For 13 crystals that contain gallium, the table lists maximum atomic spin moment and formation energy. These are calculated values, obtained with PBE+U in VASP. Unlike the other values, the mean atomic mass does not depend on the calculations, only on the formula.

| crystal | structure | mean atomic mass (u) | max. spin moment of an atom (μB) | formation energy (eV/atom) |
|---|---|---|---|---|
| Sr2GaNiO5 | Ima2 | 42.63 | 1.61 | −2.36 |
| Sr2VGaO5 | Ima2 | 41.77 | 1.85 | −2.82 |
| GaCoF5 | Cmcm | 31.95 | 2.81 | −2.64 |
| RbGaFeF6 | Imma | 36.11 | 3.78 | −2.91 |
| GaFeF5 | Cmcm | 31.51 | 3.79 | −2.77 |
| BaGa2Fe2O7 | C2/c | 41.70 | 4.19 | −2.22 |
| Sr2GaFeO5 | Fmmm | 42.31 | 4.21 | −2.56 |
| EuZn5Ga | P6_3/mmc | 78.37 | 6.74 | −0.20 |
| GdGa2Pt2 | P4/nmm | 137.37 | 6.92 | −0.93 |
| Gd2Ga9Co3 | Cmcm | 79.91 | 6.92 | −0.46 |
| GdGa7Cu3 | R-3c | 76.00 | 6.92 | −0.26 |
| Gd3ZnGa8Ag2 | Immm | 93.62 | 6.97 | −0.44 |
| Gd3Ga4Cu8 | P6_3mc | 83.93 | 6.99 | −0.33 |

Of all the crystals here, Gd3Ga4Cu8 has the largest maximum atomic spin moment (6.99 μB) and Sr2GaNiO5 the smallest (1.61 μB). The table suggests that the mean atomic mass tends to be higher in crystals whose maximum atomic spin moment is larger, at least as a rule. GaFeF5 has a larger maximum atomic spin moment than Sr2GaNiO5 (3.79 μB against 1.61 μB), but its mean atomic mass, 31.51 u, is lower than that of Sr2GaNiO5, 42.63 u. Likewise, RbGaFeF6 has a maximum atomic spin moment of 3.78 μB and Sr2VGaO5 one of 1.85 μB, so the maximum atomic spin moment of RbGaFeF6 is larger. Even so, the mean atomic mass of RbGaFeF6 (36.11 u) is lower than that of Sr2VGaO5 (41.77 u). Averaged over the 5 crystals that contain gadolinium, the maximum atomic spin moment is 6.94 μB. For the others it is 3.62 μB.